**Values of band gaps in crystals of space group Pm**

We computed the band gaps of 7 crystals of space group Pm at the rSCAN level in GPAW 26.7.0, and the table gathers the values. The geometries used throughout were relaxed beforehand with r2SCAN+D3(BJ), a different method from the one used for the properties. The mean atomic mass listed alongside is simply derived from each formula.

| crystal | band gap (eV) | mean atomic mass (u) |
|---|---|---|
| Al8Te3Se3S2 | 1.25 | 56.23 |
| GaIn3Se4 | 0.79 | 91.26 |
| Sc3SbTe4Se2 | 0.80 | 92.50 |
| Ga3SbTe4Se2 | 0.54 | 99.93 |
| In8Te3Se3S2 | 0.67 | 100.15 |
| SbAs3Te4Se2 | 0.30 | 101.49 |
| Bi3SbTe4Se2 | 0.42 | 141.70 |

On the whole, the mean atomic mass falls as the band gap rises. The trend does not hold for Sc3SbTe4Se2 and GaIn3Se4. Although the band gap of Sc3SbTe4Se2 is larger (0.80 eV versus 0.79 eV), its mean atomic mass (92.50 u) is higher than that of GaIn3Se4 (91.26 u). The band gap ranges from 0.30 eV for SbAs3Te4Se2 to 1.25 eV for Al8Te3Se3S2.